For 14 crystals that contain zinc, the mean nearest-neighbour distance, formation energy and band gap were computed with r2SCAN. The program used was VASP. The table summarises the results.

| crystal | structure | mean nearest-neighbour distance (Å) | formation energy (eV/atom) | band gap (eV) |
|---|---|---|---|---|
| KZn2 | cubic Laves | 3.0892 | 0.1565 | 0.00 |
| ZnSnN2 | R-3m | 2.2243 | 0.1279 | 1.18 |
| Zn3Al5 | P2/m | 2.7742 | 0.0520 | 0.00 |
| ZnCdC2N4 | P-3m1 | 1.4921 | -0.0838 | 2.67 |
| ZnCd2Co6Si3 | Cmmm | 2.4055 | -0.1400 | 0.00 |
| ZnCuAgSnTe4 | Aem2 | 2.6208 | -0.2459 | 0.00 |
| ZnPt3 | Cu3Au type | 2.7569 | -0.3608 | 0.00 |
| ZnIn2Te4 | I-42m | 2.7119 | -0.5023 | 1.07 |
| Na6ZnS4 | P6_3mc | 2.5802 | -1.2599 | 2.77 |
| Rb2ZnCoCl6 | P-3m1 | 2.6523 | -1.6005 | 0.00 |
| Zn2SnO4 | Cmmm | 1.9605 | -1.7129 | 1.28 |
| LaZn3O4 | P-43m | 2.0809 | -1.9185 | 0.00 |
| ZnWO4 | P2/c | 1.8781 | -2.1482 | 3.23 |
| CaZnO2 | P-6m2 | 2.1751 | -2.2317 | 1.25 |

The mean nearest-neighbour distance ranges from 1.4921 Å for ZnCdC2N4 to 3.0892 Å for KZn2. In most cases, a crystal whose mean nearest-neighbour distance is larger has a band gap that is smaller. The trend does not hold for ZnIn2Te4 and ZnCd2Co6Si3. Although the mean nearest-neighbour distance of ZnIn2Te4 is larger (2.7119 Å compared with 2.4055 Å), its band gap of 1.07 eV is larger than the 0.00 eV of ZnCd2Co6Si3. Compare ZnCuAgSnTe4 with Na6ZnS4. With a mean nearest-neighbour distance of 2.6208 Å and 2.5802 Å respectively, they are very close in this respect, whereas the band gap is 0.00 eV for ZnCuAgSnTe4 and 2.77 eV for Na6ZnS4.